The table lists the mean nearest-neighbour distance, surface energy and density of states near the Fermi level of 12 films with (100) faces, calculated with PBE in Quantum ESPRESSO 7.5.

| crystal | crystal structure | film | mean nearest-neighbour distance (Å) | surface energy (J/m²) | DOS within 0.2 eV of the Fermi level (states/eV per atom) |
|---|---|---|---|---|---|
| Ag3Sn(100) | Pmmn | 4.9 Å | 2.99 | 0.60 | 0.54 |
| Sn(100) | I4_1/amd | 5.9 Å | 2.97 | 0.33 | 0.66 |
| ZrHf3N4(100) | Imm2 | 7.9 Å | 2.17 | 2.48 | 0.57 |
| SnBi(100) | I-4m2 | 12.4 Å | 3.13 | 0.22 | 0.52 |
| Ti2N(100) | rutile | 7.4 Å | 2.04 | 2.72 | 1.20 |
| Nb2CN(100) | Imm2 | 9.0 Å | 2.15 | 2.65 | 0.61 |
| WSiGe(100) | I4mm | 4.9 Å | 2.52 | 2.06 | 0.48 |
| NbNi3(100) | I4/mmm | 3.6 Å | 2.45 | 2.52 | 1.54 |
| TiGe2(100) | Fddd | 3.8 Å | 2.54 | 1.36 | 0.69 |
| Zr2Ti3N5(100) | C2/m | 18.0 Å | 2.09 | 2.55 | 0.44 |
| Ti2SiGe(100) | C2/m | 6.6 Å | 2.63 | 1.01 | 0.68 |
| Ga3AsN2(100) | I-4m2 | 3.5 Å | 1.96 | 0.40 | 0.11 |

The mean nearest-neighbour distance ranges from 1.96 Å for Ga3AsN2(100) to 3.13 Å for SnBi(100). Crystals with a higher surface energy tend to have a smaller mean nearest-neighbour distance. NbNi3(100) and Ga3AsN2(100) run against this tendency: NbNi3(100) has the higher surface energy (2.52 J/m² against 0.40 J/m²), yet its mean nearest-neighbour distance is larger (2.45 Å against 1.96 Å).